Calculated minimum direct gaps: crystals that contain silicon

For 12 crystals that contain silicon, we calculated the minimum direct gaps with LDA, using VASP. The results are collected in the table. The crystal structures were relaxed beforehand with r2SCAN, a different method from the one used for these calculations. Unlike the other columns, the mean atomic mass comes straight from the formula and not from the calculations.

| crystal | structure | mean atomic mass (u) | minimum direct gap (eV) |
|---|---|---|---|
| K3SiH7 | P4/mbm | 14 | 2.7 |
| SiO2 | I-42d | 20 | 5.7 |
| TiSi3O8 | C2/m | 22 | 1.6 |
| Si2GeO6 | C222 | 25 | 4.6 |
| Y3Si6N11 | P4bm | 29 | 3.0 |
| ZnSiN2 | R3m | 30 | 0.8 |
| GeSiC2 | P-4m2 | 31 | 1.4 |
| InCuSi2O6 | R3 | 33 | 0.6 |
| Zr3Si3N8 | R3 | 34 | 2.3 |
| Si2Ge | P3m1 | 43 | 1.1 |
| SrGaSiH | P3m1 | 47 | 1.0 |
| TiFe2Si | Heusler | 47 | 0.3 |

The largest minimum direct gap in the table belongs to SiO2 and the smallest minimum direct gap to TiFe2Si. If you compare the mean atomic mass and the minimum direct gap column, you will see that a higher mean atomic mass mostly goes with a smaller minimum direct gap.

Zr3Si3N8 and ZnSiN2 go against this tendency. The mean atomic mass is 34 u for Zr3Si3N8 and 30 u for ZnSiN2, so it is higher for Zr3Si3N8, but the minimum direct gap of Zr3Si3N8 is larger: 2.3 eV compared with 0.8 eV. The 4 crystals that contain oxygen have a mean minimum direct gap of 3.1 eV, the others one of 1.6 eV.